The following table contains calculated values: the gap between filled and empty levels and outward shift of the neighbours of 9 point defects in crystals that contain germanium, obtained with r2SCAN+D3(BJ)-ATM in the unnamed code.

| crystal | crystal structure | defect | gap between filled and empty levels (eV) | mean outward shift of neighbours (Å) |
|---|---|---|---|---|
| InAgGeSe4 | I-4 | Ag vacancy, cell of 34 atoms | 0.00 | −0.183 |
| MgGa2GeN4 | I-4 | Ge vacancy, cell of 39 atoms | 0.79 | 0.344 |
| GeO2 | P3_221 | Ge vacancy, cell of 26 atoms | 1.30 | −0.062 |
| SiGeSn2O8 | P2 | Ge-on-Si antisite, cell of 48 atoms | 2.97 | 0.077 |
| SiGe4SnN8 | I-4 | Ge vacancy, cell of 27 atoms | 0.51 | 0.064 |
| ScInSiGeO7 | P1 | O vacancy (site 6 of 7), cell of 32 atoms | 2.72 | −0.109 |
| CuIrGeS4 | Imma | S-on-Ir antisite, cell of 28 atoms | 0.00 | 0.113 |
| CuGeF6 | P-1 | F vacancy (site 2 of 3), cell of 31 atoms | 0.00 | 0.137 |
| Sr3GeO5 | P-43m | Sr vacancy, cell of 35 atoms | 0.27 | 0.236 |

The 3 crystals that contain silicon have a mean gap between filled and empty levels of 2.07 eV, while the others have one of 0.39 eV. No clear connection between the outward shift of the neighbours and the gap between filled and empty levels can be seen among these crystals.